### Calculated volume per atom, density and formation energy of crystals that contain tungsten

The volume per atom, density and formation energy of 15 crystals that contain tungsten in this table come from PBEsol calculations in VASP. Unlike the other columns, mean atomic mass needs no calculation beyond the formula.

<table>
<tr><th>crystal</th><th>mean atomic mass (u)</th><th>volume per atom (Å³)</th><th>density (g/cm³)</th><th>formation energy (eV/atom)</th></tr>
<tr><td>NbW3 (Fm-3m)</td><td>161.11</td><td>16.058</td><td>16.7</td><td>-0.0719</td></tr>
<tr><td>AgW (Cmmm)</td><td>145.86</td><td>16.091</td><td>15.1</td><td>0.6351</td></tr>
<tr><td>Pt3W2Ge (Cm)</td><td>170.92</td><td>15.017</td><td>18.9</td><td>-0.1280</td></tr>
<tr><td>W3Mo2 (C2/m)</td><td>148.68</td><td>15.576</td><td>15.9</td><td>-0.0055</td></tr>
<tr><td>Rb2HgWF6 (Fm-3m)</td><td>66.94</td><td>22.368</td><td>5.0</td><td>-2.1535</td></tr>
<tr><td>Ti3W2Si3 (P6_3/mcm)</td><td>74.44</td><td>14.917</td><td>8.3</td><td>-0.6333</td></tr>
<tr><td>WMoSi2Ge2 (C2/m)</td><td>80.20</td><td>14.103</td><td>9.4</td><td>-0.3070</td></tr>
<tr><td>NbWCN (P-6m2)</td><td>75.69</td><td>12.091</td><td>10.4</td><td>-0.4350</td></tr>
<tr><td>Na2TiWO6 (P4/mmm)</td><td>37.37</td><td>11.549</td><td>5.4</td><td>-2.4364</td></tr>
<tr><td>FeCu2WSb2 (P4mm)</td><td>101.72</td><td>15.894</td><td>10.6</td><td>0.3603</td></tr>
<tr><td>WMo7N8 (P3m1)</td><td>60.47</td><td>9.866</td><td>10.2</td><td>-0.6149</td></tr>
<tr><td>AlPtW6 (P-4m2)</td><td>165.64</td><td>15.400</td><td>17.9</td><td>-0.0357</td></tr>
<tr><td>Ta3WC2 (P-3m1)</td><td>125.12</td><td>13.284</td><td>15.6</td><td>-0.5210</td></tr>
<tr><td>Nb2WMo2 (R-3m)</td><td>112.31</td><td>16.188</td><td>11.5</td><td>-0.0906</td></tr>
<tr><td>AuW (CsCl type)</td><td>190.41</td><td>16.295</td><td>19.4</td><td>0.7584</td></tr>
</table>

Density ranges from 5.0 g/cm³ for Rb2HgWF6 to 19.4 g/cm³ for AuW. Where the mean atomic mass is higher, the density is usually higher too. Compare Ti3W2Si3 and WMo7N8: the mean atomic mass is higher for Ti3W2Si3 (74.44 u, against 60.47 u), but the density is lower (8.3 g/cm³, against 10.2 g/cm³). Although the atoms of Ti3W2Si3 are heavier than those of WMo7N8, Ti3W2Si3 is less dense. The reason is volume per atom: 14.917 Å³ for Ti3W2Si3, 9.866 Å³ for WMo7N8.